Outward shift of the neighbours, defect formation energy and density of states near the Fermi level of point defects in crystals that contain boron

Each of the 11 point defects in crystals that contain boron in the table was calculated with r2SCAN in VASP, and the table gives the resulting outward shift of the neighbours, defect formation energy and density of states near the Fermi level.

| crystal | crystal structure | defect | mean outward shift of neighbours (Å) | defect formation energy (eV) | DOS within 0.4 eV of the Fermi level (states/eV per atom) |
|---|---|---|---|---|---|
| AlBSb2 | R3m | Al-on-B antisite, cell of 28 atoms | 0.27 | −1.84 | 0.034 |
| LaCo2B2 | I4/mmm | La vacancy, cell of 24 atoms | −0.02 | 3.64 | 0.389 |
| MgHfB4 | Pmmm | B vacancy (site 1 of 2), cell of 23 atoms | 0.16 | 2.90 | 0.217 |
| VB2 | P6/mmm | V vacancy, cell of 23 atoms | −0.03 | 0.23 | 0.306 |
| YNi2B2C | I4/mmm | C vacancy, cell of 29 atoms | 0.16 | 0.85 | 0.409 |
| RuReB4 | P-6m2 | B vacancy (site 2 of 2), cell of 23 atoms | −0.03 | 2.66 | 0.259 |
| YB6 | Pm-3m | B vacancy, cell of 27 atoms | −0.06 | 2.39 | 0.139 |
| Ru2B3 | P6_3/mmc | Ru vacancy, cell of 39 atoms | −0.07 | 3.06 | 0.196 |
| YRu3B2 | P6/mmm | Y vacancy, cell of 35 atoms | −0.01 | 4.29 | 0.786 |
| RhB | NiAs type | Rh vacancy, cell of 31 atoms | 0.03 | 2.12 | 0.170 |
| InBP2 | R3m | B-on-P antisite (4-fold site), cell of 28 atoms | −0.15 | 1.30 | 0.151 |

Sorting the crystals by outward shift of the neighbours does not bring any clear order into their defect formation energies. The outward shift of the neighbours ranges from −0.15 Å for the B-on-P antisite in InBP2 to 0.27 Å for the Al-on-B antisite in AlBSb2.